For 13 crystals that contain silicon, we calculated minimum direct gaps with r2SCAN as implemented in GPAW, and the results are collected below. The structures used here had already been relaxed with PBE. The mean atomic mass in the table is not a calculated result: it follows directly from the chemical formula.

| crystal | mean atomic mass (u) | minimum direct gap (eV) |
|---|---|---|
| Cd2SiSnN4 (Pc) | 53.46 | 0.933 |
| Li6WSiO8 (Pm) | 23.85 | 3.689 |
| SiC (zinc blende) | 20.05 | 5.061 |
| Si2As2O (Cmc2_1) | 44.40 | 1.708 |
| HfSi4C5 (P3m1) | 35.09 | 1.480 |
| SnSiO4 (Cmmm) | 35.13 | 2.583 |
| SiSn (P3m1) | 73.40 | 0.452 |
| Si3SnO8 (P2/m) | 27.58 | 3.534 |
| SiGe (P-3m1) | 50.36 | 0.317 |
| TiSi5C6 (P31m) | 21.70 | 2.203 |
| CsRbSiF6 (F-43m) | 40.05 | 7.792 |
| Si2Sn (I-4m2) | 58.29 | 0.482 |
| HfSiO4 (P-4m2) | 45.10 | 3.165 |

If you compare crystals two at a time, the one with the larger minimum direct gap mostly has the lower mean atomic mass. The tendency does not hold for CsRbSiF6 and TiSi5C6. The minimum direct gap is 7.792 eV for CsRbSiF6 and 2.203 eV for TiSi5C6, while the mean atomic mass is 40.05 u and 21.70 u respectively, so the mean atomic mass of CsRbSiF6 is higher.